**Comparing density and volume per atom in crystals of space group P-3m1**

Using VASP 6.6.1 with PBE+D4, the density and volume per atom were calculated for 8 crystals of space group P-3m1. The table below shows what came out. Unlike the other columns, the mean atomic mass needs no calculation of this kind. We can work it out from the formula alone.

```
crystal  density (g/cm³)  mean atomic mass (u)  volume per atom (Å³)
CdI2               5.697                122.07                 35.58
EuZn2P2            6.012                 68.93                 19.04
Ga3Ni2             8.222                 65.31                 13.19
Mg3Sb2             4.110                 63.29                 25.57
MoS2               5.197                 53.36                 17.05
CaMn2P2            4.307                 42.38                 16.34
MnO2               4.514                 28.98                 10.66
Al2O3              2.963                 20.39                 11.43
```

There is a tendency in the table: where the density is higher, the mean atomic mass is usually higher as well. It is a tendency, not a strict law, so some crystals may not follow it. Ga3Ni2 does not follow this pattern. Its density of 8.222 g/cm³ is higher than the 5.697 g/cm³ of CdI2, yet its mean atomic mass, 65.31 u, is lower than that of CdI2 (122.07 u). Density is the mean atomic mass divided by the volume per atom. For CdI2 the volume per atom is 35.58 Å³, while for Ga3Ni2 it is 13.19 Å³. This difference in volume explains why CdI2 is less dense than Ga3Ni2, even with its heavier atoms. Likewise, MnO2 and Mg3Sb2 do not fit the tendency. The density of MnO2 (4.514 g/cm³) is higher than that of Mg3Sb2 (4.110 g/cm³), while the mean atomic mass of MnO2 (28.98 u) is lower than the mean atomic mass of Mg3Sb2 (63.29 u). The atoms of Mg3Sb2 each take up 25.57 Å³, compared with 10.66 Å³ for MnO2. This is why Mg3Sb2 is the less dense crystal even though its atoms are heavier. Density equals the mean atomic mass divided by the volume per atom, and here the larger volume wins. The density spans a range from 2.963 g/cm³ for Al2O3 up to 8.222 g/cm³ for Ga3Ni2. These are the lowest and highest values in the table.